For 9 crystals of space group R3m that contain antimony we collect here the band gap and effective electron mass, obtained from calculations with PBE in GPAW.

| crystal | band gap (eV) | electron mass (mₑ) |
|---|---|---|
| Nb2MnCoSb2 | 0.304 | 0.30 |
| Al3In2Sb5 | 0.392 | 0.03 |
| AlGa3SbP3 | 0.540 | 0.10 |
| Tl3SbTe3 | 0.565 | 0.20 |
| K4ZnSbAs | 0.780 | 0.23 |
| NaSbTeSe | 0.785 | 0.15 |
| ScAlSb2 | 0.858 | 0.63 |
| Zr2Rh2BiSb | 1.054 | 1.68 |
| Tl3SbS3 | 1.542 | 0.37 |

As a rule, crystals with a larger band gap also tend to have a larger effective electron mass, though the tendency is not strict. Compare NaSbTeSe with Nb2MnCoSb2. Although NaSbTeSe has the larger band gap (0.785 eV versus 0.304 eV), its effective electron mass of 0.15 mₑ is smaller than that of Nb2MnCoSb2, which is 0.30 mₑ. The band gap is largest for Tl3SbS3 (1.542 eV) and smallest for Nb2MnCoSb2 (0.304 eV).